Computed effective electron masses for a set of crystals that contain oxygen

The effective electron masses given below for 20 crystals that contain oxygen were obtained from PBEsol+U calculations performed with VASP. Structural relaxation had been carried out with PBEsol before the present calculations. Unlike the other columns, the mean atomic mass is obtained from the formula alone and not from the calculations.

```
crystal                structure  mean atomic mass (u)  electron mass (mₑ)
Zn2AlIn3O8                  R-3m                 45.01                0.22
GeO2                    P4_2/mnm                 34.88                0.23
HfGeO4                     P-4m2                 52.52                0.24
Zn2AlGa3O8                  R-3m                 35.35                0.27
ZrTiPb2O6                   Amm2                 64.95                0.31
Al3NO3                      R-3m                 20.42                0.36
TiSnPb2O6                    R3m                 67.70                0.37
Sc3Zn2AlO8                  R-3m                 30.04                0.39
SrCa3Ti2Pb2O12               P-4                 45.50                0.42
TiSnPb2O6                   P4mm                 67.70                0.45
SrZrO3          cubic perovskite                 45.37                0.48
SrCaTi2O6                 P4/mmm                 31.94                0.58
TaCuO3                      R-3c                 58.50                0.58
Sr2ScNbO6                 P4/mmm                 40.91                0.62
NaAuRe2O8                    I-4                 60.03                0.71
HfO2                    P4_2/mnm                 70.16                0.73
Sr2HfTiO6                 P4/mcc                 49.76                0.79
CuAuRe2O8                    I-4                 63.41                0.85
ZrGeO4                      P2/c                 37.98                1.57
Sr2HfTiO6                   Pmm2                 49.76                1.63
```

The mean atomic mass and the effective electron mass do not appear to be correlated in any obvious way for these crystals.